We use VASP with PBEsol to calculate the effective hole mass, band gap and effective electron mass of 6 crystals that contain titanium. The table shows the results. Before these calculations, we relax the crystal structures with r2SCAN.

\begin{tabular}{lrrr}
\hline
crystal & hole mass (mₑ) & band gap (eV) & electron mass (mₑ) \\
\hline
Ti2ZnGeO6 (R3) & 6.69 & 1.407 & 1.8 \\
Ti2Si3C5 (P3m1) & 1.71 & 1.178 & 0.7 \\
Sr3Ti2O7 (I4/mmm) & 1.37 & 1.862 & 0.6 \\
Ba2SrTi3O9 (P-3m1) & 1.15 & 1.740 & 0.6 \\
BaSr2Ti3O9 (P-3m1) & 1.14 & 1.753 & 0.6 \\
ZrHf2TiO8 (R3m) & 0.74 & 1.934 & 2.3 \\
\hline
\end{tabular}

The effective hole mass ranges from 0.74 mₑ for ZrHf2TiO8 up to 6.69 mₑ for Ti2ZnGeO6. Most crystals follow one pattern here: the larger the band gap, the smaller the effective hole mass. Compared with Ti2Si3C5, Ti2ZnGeO6 goes against the trend. It has a larger band gap, 1.407 eV instead of 1.178 eV, and still its effective hole mass of 6.69 mₑ is larger than the 1.71 mₑ of Ti2Si3C5.

Band gaps calculated with PBEsol are usually smaller than measured ones.